We calculated the Debye temperature, volume per atom and Young's modulus of 10 crystals that contain selenium with PBEsol, using VASP 6.6.1. The results are listed below.

```
crystal,structure,elastic Debye temperature (K),volume per atom (Å³),Young's modulus (GPa)
ZnHgTeSe,Pmm2,178.03,28.288,48.9
KNaSe,half-Heusler,188.33,31.729,20.9
Pb4TeSe2S,Pmmm,202.04,28.956,73.2
CdCuAgSiSe4,I-4,221.10,23.433,53.9
AlGaIn2Se4,Pm,228.18,23.793,54.6
Mg3BeSe4,P-43m,279.28,23.578,53.8
NbCu3SeS3,R3m,293.15,20.404,68.3
Mg3CdTe2Se2,Pmmm,295.08,23.605,86.4
Be4CdSe4S,Imm2,381.75,18.277,105.4
FePdAs2Se2,P2_1,425.36,16.662,209.6
```

Of all entries, FePdAs2Se2 has the highest Debye temperature (425.36 K) and ZnHgTeSe the lowest Debye temperature (178.03 K). The Debye temperature and the volume per atom tend to move in opposite directions: a higher Debye temperature usually comes with a smaller volume per atom. Mg3CdTe2Se2 and CdCuAgSiSe4 go against this tendency. Mg3CdTe2Se2 has the higher Debye temperature (295.08 K against 221.10 K), yet its volume per atom is larger: 23.605 Å³ against 23.433 Å³.